Calculations with MACE-MPA-0 in MACE 0.3.16 supply the transverse speed of sound and maximum zone-centre phonon frequency without LO shift of the 10 crystals of space group Pm that contain oxygen gathered in the following table.

| crystal | transverse speed of sound (km/s) | max. phonon at Γ, no LO shift (cm⁻¹) |
|---|---|---|
| HfTi2TaO8 | 3.4 | 709.54 |
| TaNbV2O10 | 3.2 | 914.05 |
| SiGePb2O8 | 3.1 | 731.29 |
| WPbO5 | 2.5 | 882.02 |
| MgMn2CdO4 | 2.4 | 482.52 |
| Mg3Cd5O8 | 2.3 | 534.89 |
| Mg3Cu5O8 | 2.3 | 528.03 |
| MgCdCu2O4 | 2.1 | 500.18 |
| Ce2LuYO6 | 1.9 | 503.30 |
| Zn2CdSnO4 | 1.4 | 495.04 |

Broadly, the maximum zone-centre phonon frequency without LO shift and the transverse speed of sound move in the same direction: the higher the one, the higher the other, with some exceptions. Against this tendency, Ce2LuYO6 has a higher maximum zone-centre phonon frequency without LO shift than MgMn2CdO4 (503.30 cm⁻¹ against 482.52 cm⁻¹) but a lower transverse speed of sound (1.9 km/s against 2.4 km/s).